## Crystals that contain lead, effective hole mass, effective electron mass and band gap

The numbers in this table are calculated, not measured: effective hole mass, effective electron mass and band gap for 6 crystals that contain lead, from LDA runs in SIESTA 5.4.2. The structures used here were relaxed with rev-vdW-DF2 first. Mean atomic mass comes straight from the formula, not from the calculations.

```
crystal    structure  mean atomic mass (u)  hole mass (mₑ)  electron mass (mₑ)  band gap (eV)
PbC2O4           P-1                 42.17            1.47                1.70            2.6
Mg3PbO4         I4mm                 43.01            1.37                0.28            1.3
TaPb2BiO6       Pmm2                 90.03            1.32                0.51            1.2
MgPbO2          P4mm                 65.88            1.31                0.37            1.5
SnPbO2            Cm                 89.48            1.26                0.31            1.3
Zn3PbO4          R3m                 58.42            0.56                0.18            1.0
```

PbC2O4 comes out with the largest effective electron mass, 1.70 mₑ. The smallest effective electron mass belongs to Zn3PbO4, at 0.18 mₑ. There is a general tendency for a larger effective hole mass to come with a larger effective electron mass. Mg3PbO4 and MgPbO2 don't fit this. The effective hole mass of Mg3PbO4 is larger (1.37 mₑ vs. 1.31 mₑ), but its effective electron mass of 0.28 mₑ is smaller than the 0.37 mₑ of MgPbO2.